## Table of effective electron masses for crystals of space group P-43m

The table lists the effective electron masses of 10 crystals of space group P-43m, as calculated with mBJ in VASP 6.6.1. The geometries were taken from an earlier relaxation with PBEsol. The mean atomic mass listed in the table is obtained from the formula alone.

```
crystal,mean atomic mass (u),electron mass (mₑ)
Cs4SnS4,86.5,2.12
Mg3PbSe4,74.5,0.65
Na3Li5O4,14.0,0.64
Na5Li3O4,16.6,0.60
Na7LiO4,19.3,0.56
Mg3ZnSe4,56.8,0.25
Mg3CdSe4,62.7,0.25
Mg3HgSe4,73.7,0.23
MgZn3Se4,67.0,0.21
In4Sb3P,106.9,0.04
```

The effective electron mass ranges from 0.04 mₑ for In4Sb3P to 2.12 mₑ for Cs4SnS4. No clear relation between the effective electron mass and the mean atomic mass is apparent in this table.